Calculated values, PET-MAD-S 1.6 in UPET 0.3.1: lattice parameter b and lattice parameter c for 8 crystals of space group Pna2_1 that contain nitrogen, one row per crystal. Mean atomic masses follow from the formulas alone.

```
crystal  mean atomic mass (u)   b (Å)   c (Å)
BeSiN2                     16  5.7327  4.6724
MgSiN2                     20  6.4539  4.9901
ZnSiN2                     30  6.2600  5.0214
MgGeN2                     31  6.5927  5.1829
ZnGeN2                     42  6.4208  5.1917
InAlN2                     42  6.6464  5.3555
ScInN2                     47  7.1015  5.4791
ZnSnN2                     53  6.7384  5.4656
```

The mean atomic mass and the lattice parameter c tend to rise together in this table, although a few rows break the pattern. One exception is ZnSnN2: its mean atomic mass is higher than that of ScInN2 (53 u against 47 u), yet its lattice parameter c is smaller (5.4656 Å against 5.4791 Å).